# Computed band gap and electron affinity of selected sheets that contain selenium

Table contents: band gap and electron affinity of 7 sheets that contain selenium, from PBEsol+D3 calculations performed with PySCF. The calculations used structures relaxed at the PBE+D3(BJ) level.

| crystal | form | band gap (eV) | electron affinity (eV) |
|---|---|---|---|
| In3Se2S | single layer | 1.625 | 4.570 |
| BiSb3Te2Se4 | 2 layers | 0.454 | 4.729 |
| Sb2TeSe2 | 2 layers | 0.407 | 4.674 |
| In2SeS | 2 layers | 1.613 | 4.053 |
| As2Se3 | 3 layers | 0.646 | 4.331 |
| Sb2Te2Se | 2 layers | 0.358 | 4.464 |
| InSe | 3 layers | 0.718 | 4.744 |

The band gap ranges from 0.358 eV for Sb2Te2Se to 1.625 eV for In3Se2S. Band gap varies independently of electron affinity across the listed crystals, as far as the table shows. For the subset of 3 crystals that contain indium, the mean band gap is 1.319 eV. For the remaining crystals it is 0.466 eV.